The table below lists the maximum atomic spin moments of 17 crystals of four elements, calculated with r2SCAN in VASP. Before these calculations, the structures had been relaxed with a different method, PBE+U. The formula alone determines the mean atomic mass, so that column is not a result of the calculations.

\begin{tabular}{lrr}
\hline
crystal & mean atomic mass (u) & max. spin moment of an atom (μB) \\
\hline
Na2MnC2O6 (P2\_1/c) & 20.08 & 4.6 \\
Li2Fe4OF8 (Cc) & 27.02 & 3.7 \\
Ca2VFeO6 (C2/m) & 28.29 & 4.0 \\
LiMn5O7F (R3m) & 29.47 & 4.4 \\
LiZr2MnF11 (C2/m) & 30.22 & 4.6 \\
RbMgCoF6 (Imma) & 31.41 & 3.2 \\
Rb2NaCr3F12 (R-3m) & 32.10 & 2.9 \\
Mn2Ni2OF6 (Fd-3m) & 32.48 & 4.6 \\
V2CoCu3O6 (C2) & 37.29 & 2.6 \\
Na2VWO6 (Pnn2) & 37.68 & 1.0 \\
CrCdCuF6 (P-31c) & 37.99 & 3.0 \\
Sr2CrGe2O8 (P4bm) & 38.50 & 2.0 \\
Sr2La2Cr4O11 (Cmmm) & 44.05 & 2.8 \\
NaCo2BiO6 (P4mm) & 44.58 & 3.0 \\
Cs2RbCoF6 (P-1) & 52.42 & 3.2 \\
Ba2NiO3F (P4/nmm) & 57.19 & 1.1 \\
ZrV4Pb5O15 (Pmm2) & 62.84 & 1.0 \\
\hline
\end{tabular}

Compare the mean atomic mass and maximum atomic spin moment columns: a higher mean atomic mass tends to go with a smaller maximum atomic spin moment. One pair that goes against it is Cs2RbCoF6 (mean atomic mass 52.42 u, maximum atomic spin moment 3.2 μB) and V2CoCu3O6 (mean atomic mass 37.29 u, maximum atomic spin moment 2.6 μB). Cs2RbCoF6 has the higher mean atomic mass, yet its maximum atomic spin moment is larger. Mn2Ni2OF6 is another exception: its mean atomic mass is higher than that of Li2Fe4OF8 (32.48 u against 27.02 u), yet its maximum atomic spin moment is larger (4.6 μB against 3.7 μB). For Na2VWO6 the mean atomic mass is 37.68 u and the maximum atomic spin moment 1.0 μB. For CrCdCuF6 these are 37.99 u and 3.0 μB: nearly the same mean atomic mass, clearly different maximum atomic spin moment.